### Results for crystals of four elements: minimum direct gaps

The table gives minimum direct gaps for 8 crystals of four elements, calculated with DSH in VASP. Crystal structures were relaxed with r2SCAN before these calculations. The mean atomic mass comes from the formula, not from the calculations.

```
crystal             minimum direct gap (eV)  mean atomic mass (u)
Zr2SiGeO8 (I-4m2)                       8.1                  34.3
BaZrAl2O6 (P4/mmm)                      4.3                  37.9
SiGeSn2O8 (I-4m2)                       4.7                  38.8
AgCSN (R3m)                             5.3                  41.5
InGaZnO4 (R3m)                          4.1                  44.8
YScIn2N4 (P2/m)                         3.1                  52.4
LuScIn2N4 (P2/m)                        3.2                  63.2
AgHgSI (Pmma)                           2.7                 116.9
```

At the top of the range in minimum direct gap stands Zr2SiGeO8, with 8.1 eV. At the bottom stands AgHgSI, with 2.7 eV. Broadly, as the mean atomic mass rises here, the minimum direct gap falls. AgCSN goes against this. Its mean atomic mass is higher than that of BaZrAl2O6 (41.5 u against 37.9 u), yet its minimum direct gap is larger (5.3 eV against 4.3 eV). The 4 crystals that contain oxygen have a mean minimum direct gap of 5.3 eV. The others average 3.6 eV.

Some of these crystals exist only on paper. Calculations of this sort do not show whether they can all be made.